Listed below are 11 point defects in crystals that contain selenium together with their change in volume per atom and distance to the site's neighbours. Each value is the result of a PBE+D3 calculation performed in CP2K.

| crystal | crystal structure | defect | change in volume (%) | mean distance to neighbours (Å) |
|---|---|---|---|---|
| Ge2Se3S | P3m1 | Sb-doped, cell of 24 atoms | 3.50 | 2.535 |
| Sn2SeS3 | R-3m | 25% Sb | 0.37 | 2.672 |
| Bi2Sb2Se3S3 | Pm | 16.7% P | -0.83 | 2.699 |
| Sn4Se5S3 | Cm | 12.5% Bi | 0.80 | 2.848 |
| GaInCu2Se4 | I-4 | Pb-doped, cell of 32 atoms | 5.25 | 2.892 |
| Cd2SeS | R-3m | Cl-doped, cell of 28 atoms | 1.12 | 2.909 |
| BiSbTe2Se | R3m | As-doped, cell of 35 atoms | -1.19 | 3.005 |
| GaInTeSe | R3m | 14.3% Pb | 2.04 | 3.009 |
| Sn2TeSeS2 | P3m1 | Bi-doped, −0.75% biaxial strain in the (0001) plane, cell of 24 atoms | 3.56 | 3.010 |
| In2SeS2 | Cc | 25% Br | 7.64 | 3.033 |
| In2Sb2Te5Se | Cm | 20% Bi | 0.08 | 3.129 |

No crystal in the table exceeds the distance to the site's neighbours of In2Sb2Te5Se with 20% Bi, which is 3.129 Å, and none falls below that of Sb-doped Ge2Se3S, which is 2.535 Å. The distance to the site's neighbours and the change in volume per atom do not appear to be related in any systematic way here. For Pb-doped GaInCu2Se4 and Cl-doped Cd2SeS, the distance to the site's neighbours values of 2.892 Å and 2.909 Å are nearly equal, whereas the change in volume per atom values of 5.25 % and 1.12 % are not.